All values in the following table come from PET-OMat-S calculations in UPET and give the elastic constant C13, density and elastic constant C33 of 9 crystals that contain lanthanum.

| crystal | structure | C13 (GPa) | density (g/cm³) | C33 (GPa) |
|---|---|---|---|---|
| LaCu3Sn2 | P6/mmm | 58.29 | 7.76 | 136.45 |
| LaScO3 | P3m1 | 57.18 | 5.43 | 125.15 |
| La2TaNbN4 | P-6m2 | 154.60 | 9.30 | 389.60 |
| BaLa3As3S | P-6m2 | 16.28 | 4.78 | 84.96 |
| La2TiNiO6 | P4/mmm | 100.69 | 6.55 | 282.13 |
| La2ZnRh | P4/mmm | 43.40 | 7.40 | 75.52 |
| LaInGe | P-6m2 | 37.55 | 6.76 | 77.81 |
| LaFeRu2O6 | R3 | 137.22 | 6.90 | 173.42 |
| LaGa2N3 | P-3m1 | 77.36 | 7.12 | 306.21 |

The elastic constant C13 and the elastic constant C33 broadly move together here, with a higher elastic constant C13 typically paired with a higher elastic constant C33. La2ZnRh and BaLa3As3S break the pattern: La2ZnRh has the higher elastic constant C13 of the two (43.40 GPa versus 16.28 GPa), and still its elastic constant C33 (75.52 GPa) is lower than that of BaLa3As3S (84.96 GPa). Looking at the elastic constant C13, the values span from 16.28 GPa for BaLa3As3S to 154.60 GPa for La2TaNbN4.